### Volume per atom and Debye temperature of crystals of space group R-3m

The table below lists the volume per atom and Debye temperature of 12 crystals of space group R-3m, calculated with EAM in LAMMPS 22 Jul 2025.

```
crystal   volume per atom (Å³)  elastic Debye temperature (K)
Fe2Ni5                    10.9                          443.1
FeCo2Ni                   11.2                          384.6
Fe2CoNi                   11.3                          353.8
Fe4Pd                     12.2                          408.0
Co3Pd                     12.3                          361.5
Ni2PdPt                   12.9                          291.1
CoPt                      12.9                          290.3
Al2Co2Cu                  13.3                          352.6
CoCu2Ag                   13.4                          272.9
AgPt                      15.3                          247.8
Zr2FePd3                  16.7                          334.0
Ag6Au7                    17.8                          162.6
```

As a rule, a higher Debye temperature goes with a smaller volume per atom in this table, with some exceptions. Zr2FePd3 and CoPt go against this. The Debye temperature of Zr2FePd3 is higher (334.0 K against 290.3 K), but its volume per atom is larger than that of CoPt (16.7 Å³ against 12.9 Å³). Taking the 3 crystals that contain silver on their own, their volume per atom averages 15.5 Å³, against 12.6 Å³ for the rest. Of all the crystals here, Ag6Au7 has the largest volume per atom (17.8 Å³), while Fe2Ni5 has the smallest (10.9 Å³).